This entry collects electron affinity, surface energy, ionisation energy and band gap for 16 films that contain oxygen. The values come from LDA calculations carried out in Quantum ESPRESSO 7.5.

| crystal | crystal structure | film | electron affinity (eV) | surface energy (J/m²) | ionisation energy (eV) | band gap (eV) |
|---|---|---|---|---|---|---|
| NaCNO(11-20) | R3m | 3.5 Å | 1.9 | 0.27 | 6.9 | 4.9 |
| LaTaO4(001) | P2_1/c | 11.4 Å | 2.1 | 1.15 | 5.9 | 3.8 |
| MgO(001) | rock salt | 10.4 Å | 1.7 | 1.15 | 5.5 | 3.8 |
| GeO2(101) | rutile | 4.8 Å | 5.1 | 1.37 | 8.5 | 3.4 |
| Al2O3(001) | C2/m | 5.4 Å | 3.7 | 1.34 | 6.9 | 3.2 |
| LiTaO3(11-20) | R3c | 7.6 Å | 4.2 | 1.70 | 7.3 | 3.1 |
| MgTi2O5(001) | Cmcm | 4.9 Å | 3.5 | 1.63 | 6.2 | 2.7 |
| TiZnMoO6(010) | Cm | 7.3 Å | 4.5 | 0.76 | 7.1 | 2.6 |
| WPbO4(001) | I4_1/a | 5.8 Å | 3.7 | 0.42 | 6.3 | 2.5 |
| AlGaO3(001) | C2/m | 5.5 Å | 5.2 | 2.11 | 7.3 | 2.1 |
| ZrO2(010) | P2_1/c | 7.8 Å | 1.8 | 2.78 | 3.9 | 2.1 |
| HfO2(010) | P2_1/c | 5.1 Å | 2.2 | 2.99 | 4.1 | 1.9 |
| MgZnO2(11-20) | R3m | 8.0 Å | 3.9 | 1.40 | 5.8 | 1.9 |
| HfSnO4(100) | Cmmm | 10.1 Å | 6.4 | 1.32 | 7.5 | 1.1 |
| Cu2O(111) | Pn-3m | 12.1 Å | 4.5 | 1.09 | 5.1 | 0.6 |
| SiGeO4(100) | Pmn2_1 | 4.1 Å | 7.0 | 2.69 | 7.5 | 0.5 |

As a rule, though not always, a higher ionisation energy comes with a larger electron affinity. The tendency does not hold for NaCNO(11-20) and Cu2O(111). Although NaCNO(11-20) has a higher ionisation energy (6.9 eV, against 5.1 eV for Cu2O(111)), its electron affinity of 1.9 eV is smaller than the 4.5 eV of Cu2O(111). Of the crystals listed, GeO2(101) has the highest ionisation energy (8.5 eV) and ZrO2(010) the lowest (3.9 eV).